For 11 crystals of space group P-6m2 that contain carbon, lattice parameter a and c-axis Drude plasma energy were calculated with PBEsol in the unnamed plane-wave code and are tabulated below.

| crystal | a (Å) | c-axis Drude plasma energy (eV) |
|---|---|---|
| Ta2WCN2 | 2.926 | 0.8 |
| Nb2MoCN2 | 2.932 | 1.3 |
| TaW2C3 | 2.934 | 2.2 |
| NbAlC2 | 3.087 | 2.2 |
| Mo2AlC | 2.890 | 2.4 |
| TaMoC2 | 2.951 | 3.0 |
| HfNbC2 | 3.110 | 3.8 |
| Mo2SiC | 2.954 | 4.6 |
| ZrHfC2 | 3.329 | 4.9 |
| AlMoC2 | 3.481 | 7.0 |
| AlWC2 | 3.502 | 7.0 |

Averaged over the 3 crystals that contain tantalum, the c-axis Drude plasma energy is 2.0 eV. The remaining crystals average 4.2 eV. A higher c-axis Drude plasma energy tends to go with a larger lattice parameter a. The trend does not hold for Mo2AlC and Nb2MoCN2: with a higher c-axis Drude plasma energy (2.4 eV against 1.3 eV), Mo2AlC has a smaller lattice parameter a (2.890 Å against 2.932 Å).